# Computed mean nearest-neighbour distance and density for crystals of the CsCl type that contain oxygen

We calculated the mean nearest-neighbour distance and density of 6 crystals of the CsCl type that contain oxygen with PBEsol, using Quantum ESPRESSO. The results are given in the table. The mean atomic mass follows directly from the formula and was not calculated.

| crystal | mean atomic mass (u) | mean nearest-neighbour distance (Å) | density (g/cm³) |
|---|---|---|---|
| HgO | 108 | 2.5706 | 13.752 |
| PbO | 112 | 2.7327 | 11.797 |
| CdO | 64 | 2.5014 | 8.849 |
| ZnO | 41 | 2.2904 | 7.305 |
| SrO | 52 | 2.6674 | 5.889 |
| MgO | 20 | 2.2808 | 3.664 |

The mean atomic mass tends to be higher in crystals whose mean nearest-neighbour distance is larger. Compare SrO and HgO. The mean nearest-neighbour distance is 2.6674 Å for SrO and 2.5706 Å for HgO. The mean atomic mass of SrO, 52 u, is nevertheless lower than that of HgO, 108 u. Down the group, the mean nearest-neighbour distance rises at each step: ZnO 2.2904 Å, CdO 2.5014 Å, HgO 2.5706 Å. Of all entries, PbO has the largest mean nearest-neighbour distance (2.7327 Å). MgO has the smallest (2.2808 Å).